**Results for point defects in crystals that contain nitrogen (gap between filled and empty levels and maximum atomic spin moment)**

The table lists 16 point defects in crystals that contain nitrogen with their gap between filled and empty levels and maximum atomic spin moment. Every value comes from my r2SCAN+rVV10 calculations in VASP. The crystal structures I started from were relaxed with PBE.

| crystal | crystal structure | defect | gap between filled and empty levels (eV) | max. spin moment of an atom (μB) |
|---|---|---|---|---|
| SiGe5N8 | I-4 | 20% Ga | 0.0 | 0.12 |
| YScInN3 | Imm2 | Hg-doped, −1% biaxial strain in the (100) plane, cell of 30 atoms | 0.0 | 0.14 |
| MgSiN2 | Pna2_1 | N vacancy (site 1 of 2), cell of 31 atoms | 1.0 | 0.15 |
| CdSiN2 | R3m | Ag-doped, cell of 28 atoms | 0.0 | 0.18 |
| Si3N4 | P31c | Ga-doped, cell of 28 atoms | 0.0 | 0.20 |
| Al5GaN6 | P31m | N vacancy (site 3 of 3), cell of 35 atoms | 0.5 | 0.20 |
| ZnGeN2 | P3m1 | C-doped, cell of 36 atoms | 0.0 | 0.21 |
| AlN | wurtzite | Pb-doped, −1.5% biaxial strain in the (0001) plane, cell of 36 atoms | 0.4 | 0.22 |
| Sr2NCl | R-3m | In-doped, cell of 28 atoms | 0.5 | 0.22 |
| ScInN2 | R-3m | In vacancy, +2% biaxial strain in the (0001) plane, cell of 27 atoms | 0.0 | 0.26 |
| Ge3N4 | P31c | C-doped, cell of 28 atoms | 1.0 | 0.42 |
| MgSnN2 | P3m1 | Mg vacancy, −2% biaxial strain in the (0001) plane, cell of 35 atoms | 0.0 | 0.43 |
| YAl2InN4 | P-42m | Y vacancy, cell of 31 atoms | 0.4 | 0.48 |
| ScAl2Ga3N6 | Cm | Ga vacancy (site 3 of 3), cell of 35 atoms | 0.1 | 0.52 |
| GaInN2 | P3m1 | In vacancy (site 2 of 3), cell of 35 atoms | 0.1 | 0.55 |
| TaNO | P2_1/c | Mo-doped, cell of 24 atoms | 0.3 | 0.78 |

Mo-doped TaNO comes out on top in maximum atomic spin moment at 0.78 μB, while SiGe5N8 with 20% Ga sits at the bottom with 0.12 μB. I looked for a trend between gap between filled and empty levels and maximum atomic spin moment, but the values look scattered.